**Band gaps for crystals that contain fluorine**

Calculated values of band gaps follow for 14 crystals that contain fluorine. Method: LDA. Program: GPAW. Geometries come from an earlier relaxation with PBE+D3(BJ). The column of mean atomic mass needs no calculation, only the formula.

```
crystal     structure  band gap (eV)  mean atomic mass (u)
TiSnF8           Cmmm           3.62                  31.9
LiPNF             R3m           1.06                  17.7
SnAsF            P3m1           0.00                  70.9
TeF4       P2_12_12_1           3.78                  40.7
SnSbF           P-6m2           0.00                  86.5
WMoN2F2         P-6m2           0.00                  57.6
Br2Cl3F3           Cm           1.54                  40.4
AsF5             I4/m           3.54                  28.3
AsPH8F2            Cm           4.86                  12.7
AsH4F          P6_3mc           4.75                  16.3
ZrPtP2F2           Pm           0.00                  64.4
GeSnF8           C2/m           3.28                  34.3
OsI2F2           Cmmm           0.00                  96.4
CuSbBr2F2      Pmn2_1           0.86                  63.9
```

A higher mean atomic mass tends to go with a smaller band gap, though not in every case. TeF4 and LiPNF are an exception. The mean atomic mass of TeF4, 40.7 u, exceeds that of LiPNF, 17.7 u, yet the band gap of TeF4 is larger: 3.78 eV against 1.06 eV.